Distance to the site's neighbours and change in volume per atom of tellurium-doped crystals

For 8 tellurium-doped crystals, the distance to the site's neighbours and change in volume per atom were calculated with PET-OMat-S. The calculations were run in UPET, and the results are collected in the table.

| crystal | crystal structure | defect | mean distance to neighbours (Å) | change in volume (%) |
|---|---|---|---|---|
| CdS | zinc blende | Te-doped, cell of 32 atoms | 2.8020 | 2.15 |
| CaSe | rock salt | Te-doped, cell of 32 atoms | 3.0832 | 1.44 |
| Na3ICl2 | P-3m1 | Te-doped, +2.4% biaxial strain in the (0001) plane, cell of 24 atoms | 3.1888 | 1.39 |
| Al2AsP | Pm | Te-doped, cell of 48 atoms | 2.6773 | 0.89 |
| Ta2O5 | C2/c | Te-doped, cell of 28 atoms | 2.0657 | 0.67 |
| Ga3SbAs2 | P3m1 | Te-doped, cell of 36 atoms | 2.7386 | 0.61 |
| Al2Ga2InSb5 | R3m | Te-doped, cell of 30 atoms | 2.8792 | 0.46 |
| TlI | rock salt | Te-doped, cell of 32 atoms | 3.3571 | −1.38 |

The change in volume per atom cannot be told from the distance to the site's neighbours here, since no clear relation between the two is found. For Te-doped CdS, a change in volume per atom of 2.15 % is calculated, which is the largest in the table. The smallest change in volume per atom is that of Te-doped TlI, −1.38 %.